The table lists maximum zone-centre phonon frequency without LO shift, shear modulus, mean nearest-neighbour distance and density for 9 crystals of space group Cmmm that contain sulfur, calculated with SevenNet-0 in SevenNet.

| crystal | max. phonon at Γ, no LO shift (cm⁻¹) | shear modulus (GPa) | mean nearest-neighbour distance (Å) | density (g/cm³) |
|---|---|---|---|---|
| TaSO | 559.1 | 52.0 | 2.162 | 8.244 |
| FePb3S4 | 268.1 | 21.9 | 2.737 | 7.031 |
| La4TeSO4 | 482.7 | 19.4 | 2.599 | 6.066 |
| W2SO9 | 947.5 | 110.0 | 1.796 | 5.510 |
| NbSO | 496.4 | 50.9 | 2.196 | 4.947 |
| Ge3SnS4 | 220.7 | 27.1 | 2.730 | 4.514 |
| Te2SO9 | 850.0 | 97.5 | 1.798 | 4.436 |
| Cr2SO9 | 806.6 | 86.3 | 1.725 | 3.250 |
| Na2YS2F | 374.5 | 22.0 | 2.498 | 2.754 |

Of all entries, W2SO9 has the highest maximum zone-centre phonon frequency without LO shift at 947.5 cm⁻¹, while Ge3SnS4 has the lowest at 220.7 cm⁻¹. Crystals with a larger mean nearest-neighbour distance mostly have a lower maximum zone-centre phonon frequency without LO shift. FePb3S4 and Ge3SnS4 run against this: FePb3S4 has the larger mean nearest-neighbour distance (2.737 Å against 2.730 Å), yet its maximum zone-centre phonon frequency without LO shift is higher, 268.1 cm⁻¹ against 220.7 cm⁻¹. Mean maximum zone-centre phonon frequency without LO shift: 690.4 cm⁻¹ for the 6 crystals that contain oxygen, 287.8 cm⁻¹ for the rest.